### Volume per atom, elastic constant C44 and transverse speed of sound for crystals of space group P3m1 that contain phosphorus

We calculated volume per atom, elastic constant C44 and transverse speed of sound for 8 crystals of space group P3m1 that contain phosphorus. The method was PET-OMAD-S. The program was UPET. The results are listed below.

| crystal | volume per atom (Å³) | C44 (GPa) | transverse speed of sound (km/s) |
|---|---|---|---|
| AlIn3Sb3P | 30.7 | 20 | 2.06 |
| Al2In6AsP7 | 24.4 | 27 | 2.69 |
| Al2Ga3InP6 | 21.1 | 33 | 3.26 |
| Al3BAs2P2 | 19.4 | 37 | 3.67 |
| Al2InP2N | 18.6 | 34 | 3.39 |
| TaWMoP3 | 14.6 | 184 | 3.32 |
| AlB3P4 | 13.4 | 73 | 5.47 |
| Al5GaPN5 | 11.8 | 83 | 4.86 |

- A higher elastic constant C44 tends to go with a smaller volume per atom.
- Al3BAs2P2 and Al2InP2N are one exception to this. The elastic constant C44 of Al3BAs2P2 is higher (37 GPa against 34 GPa). Its volume per atom is larger (19.4 Å³ against 18.6 Å³).
- The mean volume per atom is 23.7 Å³ for the 4 crystals that contain indium. For the remaining crystals it is 14.8 Å³.